We calculated maximum shift of a host atom and outward shift of the neighbours for 8 point defects in crystals that contain tantalum with PBE, using Quantum ESPRESSO 7.5, and put the results in the table below.

| crystal | crystal structure | defect | max. shift of a host atom (Å) | mean outward shift of neighbours (Å) |
|---|---|---|---|---|
| HfTa2NbC3 | R3m | Nb-on-Ta antisite (6-fold site), cell of 28 atoms | 0.01 | 0.01 |
| Hf3TaNb2C6 | P-3m1 | Hf vacancy (site 1 of 2), cell of 35 atoms | 0.07 | 0.07 |
| TaNbP2 | Imm2 | Ta vacancy, cell of 35 atoms | 0.07 | -0.04 |
| NaLiTa2O4 | P-3m1 | Na-on-Li antisite, −0.8% biaxial strain in the (0001) plane, cell of 32 atoms | 0.08 | 0.07 |
| Ta | bcc | Ta vacancy, cell of 31 atoms | 0.15 | -0.15 |
| Li2TaNbO6 | R3 | Nb-on-Li antisite (site 1 of 2), cell of 40 atoms | 0.23 | -0.01 |
| TiTaNi4 | F-43m | Ni-on-Ta antisite, cell of 24 atoms | 0.30 | -0.04 |
| LiTa2AgO6 | R3 | Ta vacancy (site 2 of 2), cell of 39 atoms | 1.19 | 0.17 |

If you try to line up outward shift of the neighbours against maximum shift of a host atom here, no pattern really shows up. Take the 3 crystals that contain oxygen: mean outward shift of the neighbours 0.08 Å. The others: mean outward shift of the neighbours -0.03 Å. The Ta vacancy in LiTa2AgO6 has the largest outward shift of the neighbours here, 0.17 Å. At the other end is the Ta vacancy in Ta, with -0.15 Å.